Band gap and formation energy for crystals of space group Pm that contain nitrogen

Calculations with LDA in VASP gave the band gap and formation energy shown here. The table contains 14 crystals of space group Pm that contain nitrogen. Unlike the other columns, the mean atomic mass is fixed by the formula.

```
crystal      band gap (eV)  formation energy (eV/atom)  mean atomic mass (u)
Hf3W3Mo2N8           0.000                     −1.2521                    87
Hf5WMo2N8            0.000                     −1.5612                    86
ZnSnN2               0.000                     −0.1941                    53
HfSi2N4              2.413                     −1.4242                    42
Nb3AlGa2N8           0.451                     −0.9483                    40
YAlGa2N4             1.719                     −1.1560                    39
Zr2SiN4              1.860                     −1.4254                    38
SnH5CIBr2N2          0.925                     −0.6288                    38
Si2Ge3SnN8           2.409                     −0.5867                    36
HfSi4GeN8            2.877                     −1.2378                    34
ScAlGa2N4            2.805                     −1.2685                    33
HfSi5N8              2.931                     −1.4093                    31
Si3Ge3N8             3.471                     −0.9010                    30
ScAl2GaN4            3.350                     −1.4967                    28
```

These data show no clear dependence of the band gap on the formation energy. Band gaps from LDA are usually too small compared with measurement. Not every crystal listed here is known to be synthesizable. Some exist only as calculated structures.